This table gives calculated values of the Fermi velocity and density of states near the Fermi level for 11 crystals of three elements, obtained with PBE in GPAW. The structures were not relaxed with the method used here but were obtained earlier with PBEsol. The mean atomic mass is not a calculated result. It follows directly from the chemical formula.

| crystal | structure | mean Fermi velocity (×10⁵ m/s) | DOS within 0.2 eV of the Fermi level (states/eV per atom) | mean atomic mass (u) |
|---|---|---|---|---|
| V2GeSn | Pmmm | 3.569 | 0.8 | 73 |
| HfCo2Si | P4/mmm | 2.944 | 0.7 | 81 |
| LiTiPt2 | Heusler | 4.926 | 0.7 | 111 |
| ZrWC2 | P-6m2 | 3.067 | 0.6 | 75 |
| Ca2CuGe | Amm2 | 3.730 | 0.6 | 54 |
| NbWMo | P3m1 | 7.649 | 0.5 | 124 |
| ZnAl2Pt | P-3m1 | 8.369 | 0.4 | 79 |
| ZnAlPd | half-Heusler | 10.318 | 0.4 | 66 |
| CuAuSn2 | P-3m1 | 11.529 | 0.3 | 124 |
| InPS2 | P-6m2 | 6.801 | 0.3 | 52 |
| HgSnS2 | P4/mmm | 8.034 | 0.2 | 96 |

Sorted by Fermi velocity, the crystals fall roughly into the reverse order by density of states near the Fermi level. A higher Fermi velocity usually comes with a lower density of states near the Fermi level. LiTiPt2 and ZrWC2 run against this tendency. Although the Fermi velocity of LiTiPt2 is higher, 4.926 ×10⁵ m/s as against 3.067 ×10⁵ m/s, its density of states near the Fermi level (0.7 states/eV per atom) is higher than that of ZrWC2 (0.6 states/eV per atom).

Likewise, ZnAl2Pt has a higher Fermi velocity than InPS2 (8.369 ×10⁵ m/s versus 6.801 ×10⁵ m/s), while the density of states near the Fermi level of ZnAl2Pt is higher (0.4 states/eV per atom versus 0.3 states/eV per atom). CuAuSn2 has the highest Fermi velocity in the table (11.529 ×10⁵ m/s). The lowest Fermi velocity is found for HfCo2Si (2.944 ×10⁵ m/s).